## The defect formation energy and density of states near the Fermi level of point defects in crystals that contain tantalum

The table below lists the defect formation energy and density of states near the Fermi level of 7 point defects in crystals that contain tantalum. I calculated all values with PBE in Quantum ESPRESSO.

| crystal | crystal structure | defect | defect formation energy (eV) | DOS within 0.4 eV of the Fermi level (states/eV per atom) |
|---|---|---|---|---|
| TaNbCo4 | F-43m | Ta-on-Co antisite, cell of 24 atoms | 0.60 | 1.391 |
| Ti2TaVSi4 | Pmm2 | Ta-on-V antisite, cell of 32 atoms | 0.05 | 0.558 |
| Ti2TaAl11Ni2 | P4mm | Ni vacancy (next to 12 Al), cell of 31 atoms | 2.24 | 0.435 |
| TaMo3N4 | P-3m1 | Mo-on-Ta antisite, cell of 32 atoms | 0.81 | 0.406 |
| TiTa2NbAl12 | Pmmm | Al vacancy (site 1 of 6), cell of 31 atoms | 2.17 | 0.368 |
| Ta2VC3 | P-3m1 | V vacancy, cell of 23 atoms | 4.23 | 0.325 |
| TaC | rock salt | N interstitial, cell of 33 atoms | 4.06 | 0.290 |

Of all the crystals in the table, the Ta-on-Co antisite in TaNbCo4 has the highest density of states near the Fermi level, 1.391 states/eV per atom. The lowest density of states near the Fermi level, 0.290 states/eV per atom, belongs to the N interstitial in TaC. The defect formation energy and the density of states near the Fermi level largely move against each other: the higher the one, the lower the other, as a rule. The tendency does not hold for the Ta-on-Co antisite in TaNbCo4 compared with the Ta-on-V antisite in Ti2TaVSi4. Although the defect formation energy of the Ta-on-Co antisite in TaNbCo4 is higher (0.60 eV against 0.05 eV), its density of states near the Fermi level, 1.391 states/eV per atom, is higher than the 0.558 states/eV per atom of the Ta-on-V antisite in Ti2TaVSi4.

These are neutral defects, with energies counted for atoms exchanged with the pure elements.